We calculate the volume per atom and density of 10 crystals that contain silicon with r2SCAN, using VASP, and collect the values in the table below.

\begin{tabular}{lrr}
\hline
crystal & volume per atom (Å³) & density (g/cm³) \\
\hline
TiSi (rock salt) & 16.5 & 3.829 \\
LiSiBSe4 (I-4) & 21.8 & 3.934 \\
Si5Sn3 (Amm2) & 25.1 & 4.104 \\
MgGa2SiAs4 (I-42m) & 23.1 & 4.416 \\
SiGe3 (Imm2) & 22.0 & 4.633 \\
SiGe2SnO8 (Pm) & 9.6 & 6.049 \\
TiMoSiGe (P3m1) & 15.5 & 6.561 \\
Ni4Si3Ge (R3) & 11.5 & 7.047 \\
W3Mo2Si10 (C2/m) & 13.4 & 8.454 \\
SiPbO3 (cubic perovskite) & 10.1 & 9.311 \\
\hline
\end{tabular}

Where the volume per atom is larger, the density is mostly lower. Counter to this tendency, the density of MgGa2SiAs4 (4.416 g/cm³) is higher than that of TiSi (3.829 g/cm³), even though the volume per atom of MgGa2SiAs4 is larger (23.1 Å³ vs 16.5 Å³). MgGa2SiAs4 is denser than TiSi even though each of its atoms occupies more space. Its atoms are heavier on average (61.44 u against 37.98 u), and that explains the result. SiPbO3 has the highest density in the table, at 9.311 g/cm³, and TiSi the lowest, at 3.829 g/cm³.